Calculated surface energy and mean nearest-neighbour distance of films that contain tellurium

This table collects calculated surface energy and mean nearest-neighbour distance for 15 films that contain tellurium. The calculations were carried out in MACE with MACE-MPA-0.

```
crystal,crystal structure,film,surface energy (J/m²),mean nearest-neighbour distance (Å)
CuBiTeO(100),P4/nmm,6.0 Å,0.309,2.3987
ReTe2(001),Pa-3,9.8 Å,0.627,2.6454
HfSiTe(100),P4/nmm,5.5 Å,1.345,2.6705
LaBiTe2O(110),P4/nmm,8.5 Å,0.398,2.6711
AuSbTe2(11-20),R3m,8.3 Å,0.239,2.7488
Ge2Sb2Te5(010),Cm,6.0 Å,0.080,2.7895
CrTe(10-10),NiAs type,7.2 Å,0.409,2.8234
GeSb2Te4(10-11),R-3m,11.2 Å,0.162,2.8805
GaIn2Te3(100),Immm,8.7 Å,0.192,2.9173
CdSnTe2(11-20),R-3m,6.7 Å,0.304,2.9512
PrSbTe(100),P4/nmm,4.4 Å,0.440,3.0246
YbTe(001),rock salt,12.5 Å,0.410,3.1042
PbTe(001),rock salt,9.6 Å,0.187,3.1993
La4InTe3(100),I4/mmm,12.8 Å,0.460,3.1993
SrCaTe2(110),P4/mmm,12.9 Å,0.290,3.2209
```

The surface energy ranges from 0.080 J/m² for Ge2Sb2Te5(010) up to 1.345 J/m² for HfSiTe(100). I could not find a clear connection between the mean nearest-neighbour distance and the surface energy in these results. HfSiTe(100) (mean nearest-neighbour distance 2.6705 Å) and LaBiTe2O(110) (mean nearest-neighbour distance 2.6711 Å) are nearly identical in mean nearest-neighbour distance but not in surface energy, which is 1.345 J/m² and 0.398 J/m² respectively.